For 12 crystals of three elements, the table gives the density and mean nearest-neighbour distance as calculated with MACE-MPA-0 in MACE. The mean atomic mass is not a result of the calculations but follows from the formula.

| crystal | structure | mean atomic mass (u) | density (g/cm³) | mean nearest-neighbour distance (Å) |
|---|---|---|---|---|
| Hf3TiN4 | Cmmm | 79.92 | 11.82 | 2.2315 |
| CoMo3B3 | Cmcm | 54.17 | 8.75 | 2.0910 |
| Mn3GaCo4 | I4_1/amd | 58.78 | 8.20 | 2.4854 |
| GaInTe2 | I222 | 109.94 | 5.83 | 2.9127 |
| NiRu4Si10 | I4/m | 49.59 | 5.74 | 2.3838 |
| Ti3NbC4 | R-3m | 35.57 | 5.64 | 2.1829 |
| V2Co3Si4 | P-3m1 | 43.45 | 5.37 | 2.3069 |
| RuPbS4 | Cmmm | 72.75 | 5.24 | 2.3960 |
| ScGaO3 | Pnma | 32.54 | 5.22 | 2.0043 |
| TiGeO4 | Pnc2 | 30.75 | 5.09 | 1.8876 |
| ZrGeO4 | P2/c | 37.98 | 4.93 | 1.9317 |
| TiSiO4 | Pmn2_1 | 23.32 | 4.16 | 1.8430 |

- On the whole, the density rises with the mean atomic mass, though not in every case.
- A counterexample is RuPbS4, whose mean atomic mass of 72.75 u is higher than the 49.59 u of NiRu4Si10, while its density, 5.24 g/cm³, is lower than the 5.74 g/cm³ found for NiRu4Si10.
- The lower density of RuPbS4 compared with NiRu4Si10, despite heavier atoms, follows from the volume per atom, 23.06 Å³ against 14.34 Å³. Density being mean atomic mass divided by volume per atom, the volume difference prevails.
- Also contrary to the tendency, GaInTe2 has a higher mean atomic mass than CoMo3B3, 109.94 u compared with 54.17 u, while its density, at 5.83 g/cm³, is lower than the 8.75 g/cm³ found for CoMo3B3.
- GaInTe2 owes its lower density relative to CoMo3B3 to the room its atoms take up: 31.29 Å³ per atom, compared with 10.28 Å³. Since density is mass per atom over volume per atom, this outweighs the heavier atoms.
- At the extremes of density stand Hf3TiN4 with 11.82 g/cm³ and TiSiO4 with 4.16 g/cm³.
- Averaged over the 4 crystals that contain oxygen, the density is 4.85 g/cm³, against 7.07 g/cm³ for the rest.